**Point defects in crystals that contain indium compared by distance to the site's neighbours and substitution energy**

Calculations with PET-MAD-S 1.6 in UPET supplied the distance to the site's neighbours and substitution energy shown for the 16 point defects in crystals that contain indium in this table.

| crystal | crystal structure | defect | mean distance to neighbours (Å) | substitution energy (eV) |
|---|---|---|---|---|
| InSnBrO3 | Pmmm | Sb-doped, cell of 24 atoms | 2.0778 | 0.3 |
| In | I4/mmm | Hg-doped, cell of 32 atoms | 3.3341 | 0.1 |
| In2Pt | antifluorite | Ge-doped, cell of 24 atoms | 2.6396 | 0.5 |
| InN | zinc blende | Ge-doped, cell of 32 atoms | 1.9089 | −0.7 |
| AlIn4P5 | I-4 | Te-doped, cell of 30 atoms | 2.8455 | 0.2 |
| In2SbN | P-4m2 | As-doped, cell of 32 atoms | 2.6845 | −1.6 |
| ScInN2 | Pmm2 | Sn-doped, cell of 24 atoms | 2.2360 | 0.2 |
| GaInN2 | Cm | Sn-doped, cell of 36 atoms | 2.0877 | 1.0 |
| Ga3InSb4 | P-43m | Sn-doped, cell of 32 atoms | 2.8357 | 0.6 |
| In2SbAs | R3m | Ge-doped, cell of 28 atoms | 2.5942 | 0.8 |
| InSb3Te6 | – | Bi-doped, sheet, cell of 20 atoms | 2.9957 | 0.5 |
| Ca4InBi | P4mm | Na-doped, cell of 24 atoms | 3.8300 | 0.7 |
| Al2InBSb4 | R3m | Be-doped, cell of 32 atoms | 2.5693 | −1.5 |
| Sc2InN3 | P-3m1 | Sn-doped, cell of 48 atoms | 2.2364 | 0.2 |
| InCuO2 | R-3m | Cd-doped, cell of 28 atoms | 2.1124 | 0.1 |
| Sc2GaInO6 | R3 | Sn-doped, cell of 40 atoms | 2.0804 | 1.2 |

Whatever the distance to the site's neighbours, the substitution energy varies without any evident dependence on it in this set. The crystals Ge-doped In2Pt and As-doped In2SbN have nearly the same distance to the site's neighbours, 2.6396 Å and 2.6845 Å, but their substitution energy differs clearly, at 0.5 eV and −1.6 eV. No crystal here exceeds Na-doped Ca4InBi in distance to the site's neighbours, and none falls below Ge-doped InN, whose value of 1.9089 Å compares with 3.8300 Å for Na-doped Ca4InBi. Defects here carry no charge, and their energies are taken relative to the pure elements with which atoms are exchanged.